The table below lists the mean nearest-neighbour distance and in-plane Young's modulus of 6 single layers, which I calculated with CHGNet 0.3.0 in the chgnet package.

<table>
<tr><th>crystal</th><th>mean nearest-neighbour distance (Å)</th><th>in-plane Young's modulus (N/m)</th></tr>
<tr><td>Bi2S3</td><td>2.7869</td><td>18.8</td></tr>
<tr><td>CrCl3</td><td>2.3594</td><td>29.0</td></tr>
<tr><td>ReSeS</td><td>2.4311</td><td>40.5</td></tr>
<tr><td>GaAgSeS</td><td>2.4617</td><td>11.5</td></tr>
<tr><td>Ga2TeSe</td><td>2.5373</td><td>16.7</td></tr>
<tr><td>BN</td><td>1.4507</td><td>211.4</td></tr>
</table>

Crystals with a higher in-plane Young's modulus mostly had a smaller mean nearest-neighbour distance. One exception was Bi2S3: its in-plane Young's modulus was higher than that of GaAgSeS (18.8 N/m against 11.5 N/m), yet its mean nearest-neighbour distance was larger (2.7869 Å against 2.4617 Å). Of all the crystals in the table, Bi2S3 came out with the largest mean nearest-neighbour distance, 2.7869 Å, while BN came out with the smallest mean nearest-neighbour distance, 1.4507 Å.